The density and volume per atom below were calculated for 7 crystals of three elements with revPBE+D3(BJ), using CP2K.

| crystal | structure | density (g/cm³) | volume per atom (Å³) |
|---|---|---|---|
| BaGe2Sn | Cmcm | 6.118 | 27.23 |
| In2TeC | R3m | 6.245 | 24.55 |
| Na3SbS3 | R3c | 3.150 | 21.61 |
| KNO2 | Cm | 1.810 | 19.52 |
| GaInN2 | R3m | 6.450 | 13.68 |
| ZnIn2O4 | spinel | 6.494 | 13.11 |
| In2Ge2O7 | Fd-3m | 6.785 | 10.83 |

In2Ge2O7 tops the table in density with 6.785 g/cm³, while KNO2 is at the bottom with 1.810 g/cm³. On the whole, the density is lower where the volume per atom is larger. One exception is BaGe2Sn compared with KNO2: a larger volume per atom (27.23 Å³ against 19.52 Å³), but a higher density (6.118 g/cm³ against 1.810 g/cm³). Heavier atoms on average (100 u for BaGe2Sn, 21 u for KNO2) explain why BaGe2Sn is denser than KNO2 even though each of its atoms takes up more room.